Lattice parameter a and Young's modulus of crystals with the zinc-blende structure

The table holds calculated lattice parameter a and Young's modulus for 10 crystals with the zinc-blende structure. The method was AM05, and the program was VASP.

| crystal | a (Å) | Young's modulus (GPa) |
|---|---|---|
| BeS | 4.849 | 160.54 |
| InN | 4.991 | 142.15 |
| SnC | 5.032 | 214.35 |
| BeSe | 5.143 | 130.88 |
| BSb | 5.232 | 203.72 |
| CuSe | 5.415 | 30.65 |
| CdS | 5.855 | 50.93 |
| CdSe | 6.112 | 43.82 |
| GeSn | 6.140 | 76.55 |
| CdTe | 6.521 | 38.54 |

Sort the crystals by lattice parameter a. The Young's modulus then mostly falls. So a larger lattice parameter a tends to mean a lower Young's modulus. The trend fails for GeSn and CuSe. Their lattice parameter a values are 6.140 Å and 5.415 Å. Their Young's modulus values are 76.55 GPa and 30.65 GPa. The Young's modulus of GeSn is higher, although its lattice parameter a is larger. Going down the group in CdS 50.93 GPa, CdSe 43.82 GPa, CdTe 38.54 GPa, the Young's modulus falls step by step. Of all the crystals, SnC has the highest Young's modulus. It is 214.35 GPa. At the other end stands CuSe, with 30.65 GPa. Now group the crystals. Those that contain cadmium number 3. Their Young's modulus averages 44.43 GPa, against 136.98 GPa for the others.